For 6 crystals of space group P2_1/c, I calculated the mean nearest-neighbour distance, shear modulus, Poisson's ratio and Debye temperature with MACE-MPA-0+D3(BJ) as implemented in MACE 0.3.16. The results are collected in the following table.

```
crystal,mean nearest-neighbour distance (Å),shear modulus (GPa),Poisson's ratio,elastic Debye temperature (K)
TeSeO6,1.8481,86.91,0.2094,578.52
HfO2,2.0729,89.67,0.2998,438.71
Sr2TaBiO6,2.1429,48.49,0.3187,347.17
ZrGeO4,1.9366,97.19,0.2829,616.64
CaBeO4,1.6978,48.71,0.3184,606.68
NaTeHO4,1.6340,11.44,0.2116,240.99
```

Looking at the shear moduli and Debye temperatures together, a higher shear modulus is mostly accompanied by a higher Debye temperature. This does not hold for HfO2 and CaBeO4. Although the shear modulus of HfO2 is higher (89.67 GPa compared with 48.71 GPa), its Debye temperature of 438.71 K is lower than the 606.68 K of CaBeO4.

For Sr2TaBiO6 and CaBeO4 I obtain nearly equal shear moduli (48.49 GPa and 48.71 GPa) but distinctly different Debye temperatures, namely 347.17 K and 606.68 K. The Debye temperature ranges from 240.99 K for NaTeHO4 to 616.64 K for ZrGeO4.